Using LDA in VASP, the volume per atom and density were calculated for 8 crystals of space group P6_3/mmc, and the results are tabulated below. The mean atomic mass is not a calculated result but follows from the formula.

\begin{tabular}{lrrr}
\hline
crystal & volume per atom (Å³) & density (g/cm³) & mean atomic mass (u) \\
\hline
Si & 19.805 & 2.355 & 28.1 \\
CrN & 7.653 & 7.160 & 33.0 \\
Nb2Al3Pt & 15.131 & 8.448 & 77.0 \\
Nb2Al3Ir & 15.015 & 8.460 & 76.5 \\
Nb2SnC & 15.287 & 8.596 & 79.1 \\
Pd2Si & 13.607 & 9.800 & 80.3 \\
ZnPd3 & 13.893 & 11.493 & 96.2 \\
YOs2 & 17.318 & 15.002 & 156.5 \\
\hline
\end{tabular}

YOs2 has the highest density (15.002 g/cm³), while Si has the lowest density (2.355 g/cm³). As a tendency, a higher mean atomic mass goes with a higher density. Nb2Al3Pt and Nb2Al3Ir run against this: Nb2Al3Pt has the higher mean atomic mass (77.0 u against 76.5 u), yet its density is lower, 8.448 g/cm³ against 8.460 g/cm³.

As a rule, LDA underestimates volumes slightly, so the densities come out slightly too high.